### Density and maximum zone-centre phonon frequency without LO shift computed for crystals of space group P6_3/mmc

I calculated the density and maximum zone-centre phonon frequency without LO shift of 15 crystals of space group P6_3/mmc with MACE-MPA-0, using MACE, and the values are collected in the table below.

```
crystal	density (g/cm³)	max. phonon at Γ, no LO shift (cm⁻¹)
TiAg3	8.799	187.9
VCoP2	5.788	365.2
GaInSe3	5.470	233.9
WAs2	9.781	280.2
W2GeC	14.449	339.7
BaZrSe3	5.232	232.5
C	3.460	1232.6
TiP	4.247	349.8
Pt2Si3	9.825	325.8
Zn4Ga2O7	5.584	608.7
Li2MgPb	4.484	352.2
Mg3Sn	3.493	215.1
Ta3RuC2	14.247	548.2
Li3Bi	4.562	367.9
Ru	12.030	207.4
```

As far as I can tell, knowing the maximum zone-centre phonon frequency without LO shift of a crystal in this set tells you little about its density. Among the 3 crystals that contain carbon, the mean density is 10.719 g/cm³, compared with 6.608 g/cm³ for the remaining ones. Of all the crystals here, W2GeC has the highest density, 14.449 g/cm³, and C the lowest density, 3.460 g/cm³.